The table we put together listed the change in volume per atom and distance to the site's neighbours of 9 point defects in crystals that contain tin, all calculated with PET-OMAD-S in UPET.

| crystal | crystal structure | defect | change in volume (%) | mean distance to neighbours (Å) |
|---|---|---|---|---|
| SnSe | rock salt | 6.25% Bi | 0.4 | 2.96 |
| Rb2SnF6 | P-3m1 | Ba-doped, cell of 27 atoms | −2.4 | 2.90 |
| Rh2Sn | Pnma | 12.5% In | −0.1 | 2.75 |
| Si9Sn5 | R3m | Bi-doped, cell of 42 atoms | 0.8 | 2.74 |
| Si5Ge3Sn2 | R3m | 25% Sb | 0.6 | 2.64 |
| SiGe2Sn3 | Imm2 | 25% As | 1.1 | 2.63 |
| Si4Ge5Sn | R3m | Al-doped, cell of 40 atoms | 0.4 | 2.44 |
| Si7Ge4Sn | Cm | 7.14% P | −0.3 | 2.38 |
| Si4Ge2SnC3 | R3m | Al-doped, cell of 30 atoms | −0.1 | 1.95 |

- Of all the crystals, SiGe2Sn3 with 25% As had the largest change in volume per atom, 1.1 %, and Ba-doped Rb2SnF6 had the smallest change in volume per atom, −2.4 %.
- Knowing the distance to the site's neighbours of a crystal in this set told us little about its change in volume per atom.
- Among the 6 crystals that contain silicon, the average change in volume per atom was 0.4 %, against −0.7 % among all the others.